The mean nearest-neighbour distance and formation energy of 6 crystals of space group R3m were computed at the PBEsol level with VASP. The table below collects the results. The column for mean atomic mass was derived from the chemical formula, not calculated.

```json
[
  {"crystal": "YSc3Al3N7", "mean nearest-neighbour distance (Å)": 2.1594, "mean atomic mass (u)": 28.77, "formation energy (eV/atom)": -1.63},
  {"crystal": "YGaN2", "mean nearest-neighbour distance (Å)": 2.0275, "mean atomic mass (u)": 46.66, "formation energy (eV/atom)": -0.89},
  {"crystal": "Li4In2CoPd", "mean nearest-neighbour distance (Å)": 2.6353, "mean atomic mass (u)": 52.84, "formation energy (eV/atom)": -0.25},
  {"crystal": "Ga4As2PN", "mean nearest-neighbour distance (Å)": 2.2377, "mean atomic mass (u)": 59.21, "formation energy (eV/atom)": -0.19},
  {"crystal": "MnInBr3", "mean nearest-neighbour distance (Å)": 2.7098, "mean atomic mass (u)": 81.89, "formation energy (eV/atom)": -0.74},
  {"crystal": "GaSbTe2S", "mean nearest-neighbour distance (Å)": 2.7824, "mean atomic mass (u)": 95.75, "formation energy (eV/atom)": -0.05}
]
```

The calculated formation energy was highest for GaSbTe2S (-0.05 eV/atom) and lowest for YSc3Al3N7 (-1.63 eV/atom). Crystals with a higher mean atomic mass mostly had a higher formation energy as well. MnInBr3 was an exception when compared with Li4In2CoPd. Its mean atomic mass was higher, 81.89 u against 52.84 u, and yet its formation energy was lower, -0.74 eV/atom against -0.25 eV/atom. The mean formation energy was -0.90 eV/atom for the 3 crystals that contain nitrogen, and -0.35 eV/atom for the rest.